## Crystals that contain phosphorus: longitudinal speed of sound, estimated Vickers hardness, elastic constant C12 and transverse speed of sound

We have now calculated the longitudinal speed of sound, estimated Vickers hardness, elastic constant C12 and transverse speed of sound for 17 crystals that contain phosphorus, using r2SCAN in VASP, and the results are collected in the table.

```
crystal            longitudinal speed of sound (km/s)  estimated Vickers hardness (GPa)  C12 (GPa)  transverse speed of sound (km/s)
GaB2PN2 (P3m1)                                    9.3                              17.4     194.06                              5.21
AlB2PN2 (P3m1)                                   11.3                              20.9     171.83                              6.62
Ga4PN3 (P-43m)                                    7.1                              13.9     114.75                              4.11
In4PN3 (P-43m)                                    5.3                               6.8      94.72                              2.70
AlP (zinc blende)                                 8.3                               7.9      67.39                              4.71
GaAlP2 (P3m1)                                     7.1                               8.1      57.94                              4.08
In4AsP3 (P-43m)                                   4.7                               5.0      51.11                              2.59
InBAsP (R3m)                                      5.5                               7.6      46.12                              3.19
GaInSbP (R3m)                                     4.5                               5.2      37.73                              2.59
GaB2PN2 (I-4m2)                                  10.1                              25.7      33.86                              6.28
AlIn2P3 (I-4m2)                                   5.6                               6.0      32.11                              3.12
AlIn2AsP2 (I-4m2)                                 5.2                               5.5      32.03                              2.88
Ga2InP3 (I-4m2)                                   5.7                               7.1      31.94                              3.27
AlIn4P5 (I-4m2)                                   5.3                               5.7      30.66                              2.94
GaInP2 (P-4m2)                                    5.5                               6.6      29.52                              3.12
In2SbP (P-4m2)                                    4.1                               4.0      23.82                              2.24
In4Sb3P (P-4m2)                                   3.9                               3.7      21.92                              2.12
```

The longitudinal speed of sound ranges from 3.9 km/s for In4Sb3P up to 11.3 km/s for AlB2PN2. As a rough rule here, the higher the transverse speed of sound, the higher the longitudinal speed of sound.

The trend does not hold for InBAsP compared with AlIn2P3. With 3.19 km/s against 3.12 km/s, InBAsP has the higher transverse speed of sound, but its longitudinal speed of sound of 5.5 km/s is lower than that of AlIn2P3, which is 5.6 km/s. For the 11 crystals that contain indium, the longitudinal speed of sound comes to 5.0 km/s on average, against 8.9 km/s for the remaining ones. These calculations don't settle whether each crystal can be made. A few of them exist only on paper so far.